The table lists the maximum shift of a host atom and defect formation energy of 7 point defects in crystals that contain tungsten, calculated with PET-MAD-S 1.6 in UPET.

```
crystal  crystal structure                                              defect  max. shift of a host atom (Å)  defect formation energy (eV)
W2C                   Pbcn                    W interstitial, cell of 25 atoms                          0.739                           7.8
TiW                   Cmmm                        Ti vacancy, cell of 31 atoms                          0.170                           2.9
TaAl6W              P4/mmm                        Ta vacancy, cell of 31 atoms                          0.127                           2.5
Al10WMo               P312          Al vacancy (site 3 of 5), cell of 35 atoms                          0.111                           1.7
Al5W                P6_322          Al vacancy (site 1 of 3), cell of 35 atoms                          0.107                           1.5
WMoN2                 Pmm2  N vacancy (next to 4 Mo and 2 W), cell of 31 atoms                          0.053                           0.9
V4W3                I4/mmm     V-on-W antisite (8-fold site), cell of 35 atoms                          0.018                           0.1
```

Every crystal holds the same rank in defect formation energy as in maximum shift of a host atom. The maximum shift of a host atom ranges from 0.018 Å for the V-on-W antisite in V4W3 to 0.739 Å for the W interstitial in W2C.

Each defect is neutral, and its energy assumes that atoms are exchanged with the pure elements.